# Computed electron affinity and band gap of films with (11-20) faces

Listed here are 9 films with (11-20) faces, each with its electron affinity and band gap as calculated in PySCF at the PBE level. These calculations start from structures that had already been relaxed with PBEsol.

```
crystal            crystal structure   film  electron affinity (eV)  band gap (eV)
Al2CO(11-20)                   P-6m2  5.2 Å                   2.771           1.99
AlGaPN(11-20)                   P3m1  3.5 Å                   3.106           2.51
Pb2TeS(11-20)                   R-3m  4.4 Å                   3.305           1.47
Cd2TeS(11-20)                   P3m1  4.3 Å                   3.328           2.44
GeSnPCl(11-20)                   R3m  3.9 Å                   3.718           0.67
AlIn2Sb2As(11-20)               P3m1  8.9 Å                   3.822           0.91
HgCdSe2(11-20)                  P3m1  8.7 Å                   4.283           1.24
InBP2(11-20)                     R3m  7.3 Å                   4.444           0.61
AlInAs2(11-20)                   R3m  6.2 Å                   4.640           0.39
```

Looking at the band gap, the values span from 0.39 eV for AlInAs2(11-20) to 2.51 eV for AlGaPN(11-20). The electron affinity and the band gap broadly move in opposite directions here, with a larger electron affinity typically paired with a smaller band gap.

One exception to this is HgCdSe2(11-20), which has a larger electron affinity than GeSnPCl(11-20) (4.283 eV against 3.718 eV), yet its band gap of 1.24 eV is larger than the 0.67 eV of GeSnPCl(11-20). Pb2TeS(11-20) and Cd2TeS(11-20) have nearly the same electron affinity, 3.305 eV and 3.328 eV, yet their band gap differs clearly, at 1.47 eV and 2.44 eV. Splitting the table helps here: the 3 crystals that contain indium reach a mean band gap of 0.64 eV, and the remaining ones 1.72 eV.